### Calculated change in volume per atom and distance to the site's neighbours of point defects in crystals that contain sulfur

The table below summarises the change in volume per atom and distance to the site's neighbours of 10 point defects in crystals that contain sulfur. All values were obtained from r2SCAN+D3(BJ) calculations performed in GPAW.

| crystal | crystal structure | defect | change in volume (%) | mean distance to neighbours (Å) |
|---|---|---|---|---|
| Mo4Te2Se3S3 | P3m1 | 25% Sb | 6.282 | 2.62 |
| CdHg5SeS5 | P3m1 | 20% Bi | 5.714 | 2.89 |
| Hf2Se3S | P3m1 | Bi-doped, cell of 24 atoms | 2.635 | 2.99 |
| TaS2 | CdI2 type | Br-doped, cell of 27 atoms | 2.279 | 2.76 |
| Ga4Se3S | Pm | I-doped, cell of 32 atoms | 1.331 | 2.78 |
| Ga4TeSe2S | P3m1 | Sb-doped, cell of 32 atoms | 0.810 | 2.60 |
| Mo4Se5S3 | P3m1 | Nb-doped, cell of 36 atoms | 0.461 | 2.50 |
| W2TeSeS2 | P3m1 | Mo-doped, cell of 24 atoms | -0.017 | 2.55 |
| W4Se3S5 | Pm | 12.5% V | -0.666 | 2.40 |
| SnSeS | P2_1/m | 25% Al | -6.843 | 2.52 |

A larger distance to the site's neighbours is, for the most part, accompanied by a larger change in volume per atom. Comparing Bi-doped Hf2Se3S with Mo4Te2Se3S3 with 25% Sb illustrates a departure from the trend. With a distance to the site's neighbours of 2.99 Å against 2.62 Å, Bi-doped Hf2Se3S might be expected to follow the pattern, yet its change in volume per atom of 2.635 % is smaller than the 6.282 % found for Mo4Te2Se3S3 with 25% Sb.

Bi-doped Hf2Se3S shows the largest distance to the site's neighbours of the set (2.99 Å). At the other end lies W4Se3S5 with 12.5% V, with 2.40 Å. Mo4Te2Se3S3 with 25% Sb and Sb-doped Ga4TeSe2S have nearly the same distance to the site's neighbours (2.62 Å and 2.60 Å) but clearly different values of the change in volume per atom (6.282 % and 0.810 %).